The formation energy and mean nearest-neighbour distance in this table came from LDA calculations run in GPAW 26.7.0, one for each of the 18 crystals of two elements.

```
crystal	structure	formation energy (eV/atom)	mean nearest-neighbour distance (Å)
Ti3C2	P-3m1	-0.80	2.071
NbN	rock salt	-1.43	2.170
SiSe2	I-42d	-0.39	2.280
CoCu2	fluorite	0.75	2.318
PtSi	Pnma	-0.72	2.407
Ag2F	CdI2 type	-0.74	2.419
GaAs	zinc blende	-0.32	2.439
Al2Ni	I4/mmm	-0.41	2.500
Al3Ru2	I4/mmm	-0.67	2.521
MnW3	R-3m	0.13	2.641
SiSn3	P-4m2	0.10	2.649
VPt2	Immm	-0.57	2.653
NbMo	CsCl type	-0.13	2.744
PtBi2	Pa-3	-0.26	2.751
GaSb	rock salt	0.01	2.822
LuPt3	Cu3Au type	-1.05	2.823
HfTe2	CdI2 type	-0.83	2.834
YHg	CsCl type	-0.65	3.142
```

Looking down the formation energy column, CoCu2 came out on top with 0.75 eV/atom, while NbN was at the other end with -1.43 eV/atom. We looked for a link between mean nearest-neighbour distance and formation energy and, for these crystals, did not find a clear one. GaSb and LuPt3 had nearly the same mean nearest-neighbour distance, 2.822 Å and 2.823 Å, but clearly different formation energies, 0.01 eV/atom and -1.05 eV/atom.